Crystals that contain chromium with their computed degree of spin polarisation near the Fermi level and net spin moment per atom

The table below lists the degree of spin polarisation near the Fermi level and net spin moment per atom of 7 crystals that contain chromium. All values were calculated with r2SCAN+rVV10 in the unnamed plane-wave code. Be aware that the structures were not relaxed with the same method. The relaxation was done earlier with PBEsol.

| crystal | structure | degree of spin polarisation (%) | net moment per atom (μB) |
|---|---|---|---|
| CrReTe6 | P4/m | 0.2 | 0.27 |
| CrReSe6 | P4/m | 0.6 | 0.21 |
| ZrTi3CrN5 | I4mm | 7.4 | 0.25 |
| Ti2CrN3 | Immm | 17.8 | 0.32 |
| TiCr2S4 | C2/m | 41.1 | 0.91 |
| Zn3CrAs2Cl2 | Cmm2 | 96.5 | 0.50 |
| Sr2CrGeO6 | P-3m1 | 100.0 | 0.20 |

If you sort the entries by degree of spin polarisation near the Fermi level, the net spin moment per atom does not follow any clear pattern. Of all entries, TiCr2S4 has the largest net spin moment per atom (0.91 μB) and Sr2CrGeO6 has the smallest net spin moment per atom (0.20 μB).

Keep in mind that such calculations say nothing about whether each of these crystals can actually be made. Some are known only from calculations.